The table below lists the density of states near the Fermi level and formation energy of 19 crystals of four elements, as calculated with PBE in Quantum ESPRESSO 7.5. The column of mean atomic mass is obtained from the formula of each crystal rather than from the calculations.

```
crystal      structure  mean atomic mass (u)  DOS within 0.2 eV of the Fermi level (states/eV per atom)  formation energy (eV/atom)
SbAs2Te2S        P-3m1                  93.1                                                       0.50                        0.15
In2Ag4SnSb        Pmm2                 112.7                                                       0.38                        0.06
ZrHfCu6B          P4mm                  73.5                                                       0.77                       -0.02
AlAgRhRu         F-43m                  84.7                                                       1.23                       -0.03
Mn2ZnAl4Ni        Pmmm                  42.7                                                       0.42                       -0.27
HfTa3Si2Ge2         Pm                 115.3                                                       0.57                       -0.32
Al3SbPN           Imm2                  41.3                                                       0.21                       -0.35
ScCo2CuS4       P4/mmm                  44.3                                                       0.73                       -0.42
AlNiCuPt         F-43m                  86.1                                                       0.50                       -0.44
TaNb2WB4           R3m                  74.2                                                       0.27                       -0.54
RuPbSO2         P4/mmm                  74.5                                                       0.70                       -0.56
Sr3Hg3As2P         P-6                 116.2                                                       0.38                       -0.65
Ti4AlCdC2        P-6m2                  44.4                                                       0.53                       -0.67
Hf3CoRu2As3       Amm2                 113.5                                                       0.52                       -0.73
TaNb2CN2          Immm                  67.8                                                       0.44                       -0.87
Ta2NbCN2          P3m1                  82.5                                                       0.41                       -0.88
Nb3VCN3           Pmm2                  48.0                                                       0.56                       -0.89
BaRu2PbO6        I-42m                  64.3                                                       0.42                       -1.33
Ti4VCN4            R3m                  31.0                                                       0.47                       -1.44
```

Within this set, the highest density of states near the Fermi level belongs to AlAgRhRu (1.23 states/eV per atom), while the lowest density of states near the Fermi level is found for Al3SbPN (0.21 states/eV per atom). In these data, knowledge of the density of states near the Fermi level gives little indication of the formation energy.